**Films with (110) faces and their electron affinity and band gap**

The following table gathers calculated electron affinity and band gap for 6 films with (110) faces. The calculations were performed in PySCF at the PBE+D3(BJ) level. The crystal structures had previously been relaxed with PBEsol.

| crystal | crystal structure | film | electron affinity (eV) | band gap (eV) |
|---|---|---|---|---|
| In2AsP(110) | – | 9 Å, P at the surface | 4.3 | 0.94 |
| CsBr(110) | CsCl type | 9.0 Å | 1.1 | 4.02 |
| InAs(110) | – | 9 Å, As at the surface | 4.0 | 0.89 |
| In2AsN(110) | – | 9 Å, N at the surface | 4.7 | 0.16 |
| CaTe(110) | rock salt | 4.5 Å | 2.5 | 2.30 |
| In2SbAs(110) | – | 9 Å, Sb at the surface | 3.7 | 0.65 |

The electron affinity ranges from 1.1 eV for CsBr(110) to 4.7 eV for In2AsN(110). There is a general tendency for the electron affinity to be smaller in those crystals whose band gap is larger. Compare In2AsP(110) with In2SbAs(110). With 0.94 eV against 0.65 eV, In2AsP(110) has a larger band gap, yet its electron affinity of 4.3 eV is larger than the 3.7 eV of In2SbAs(110).